The volume per atom and band gap given here for 9 crystals of space group P1 are computed values. They come from PBE calculations carried out with VASP.

```
crystal       volume per atom (Å³)  band gap (eV)
ZrHfTi2S8                    18.83          0.563
Ga4Sb2AsP                    25.94          0.000
Pd4BiAs2PBr4                 24.07          0.000
Pb4AsTe2Br                   33.78          0.258
Zn3Cd2HgS6                   23.07          1.133
Al5In3O12                     9.84          2.669
Ba3SrIn4O10                  17.35          0.935
Li3TaTe4O12                  14.67          3.053
GaIn3Se2S4                   23.12          0.000
```

The volume per atom generally decreases with increasing band gap. This holds for most, though not necessarily all, of the crystals. An example against the trend is Pb4AsTe2Br. Its band gap of 0.258 eV exceeds the 0.000 eV of Pd4BiAs2PBr4. Its volume per atom of 33.78 Å³ is nonetheless larger than that of Pd4BiAs2PBr4, which is 24.07 Å³. Splitting the table helps here. The 3 crystals that contain oxygen average 13.95 Å³ in volume per atom, and the rest average 24.80 Å³. Of all crystals listed, Pb4AsTe2Br has the largest volume per atom (33.78 Å³). Al5In3O12 has the smallest volume per atom (9.84 Å³).

Band gaps calculated with PBE are usually smaller than measured ones.